**Crystals of three elements: Debye temperature and bulk modulus**

For 6 crystals of three elements we calculated Debye temperature and bulk modulus with PET-OMat-S, using UPET, and collected the results in the table.

```
crystal,structure,elastic Debye temperature (K),bulk modulus (GPa)
Ta3NbN4,Imm2,607,337
Ga2InN3,P-3m1,560,188
ZrIrSi2,Pmn2_1,331,171
MgIn3Pt2,R3m,174,84
Lu2YCd3,P-3m1,209,58
PtSn3Se8,R-3m,193,31
```

There is a tendency for the bulk modulus to be higher in crystals whose Debye temperature is higher. An exception appears with Lu2YCd3 (Debye temperature 209 K, bulk modulus 58 GPa) and MgIn3Pt2 (Debye temperature 174 K, bulk modulus 84 GPa): the crystal with the higher Debye temperature, Lu2YCd3, has the lower bulk modulus. Ta3NbN4 tops the table in bulk modulus with 337 GPa, while PtSn3Se8 comes last with 31 GPa.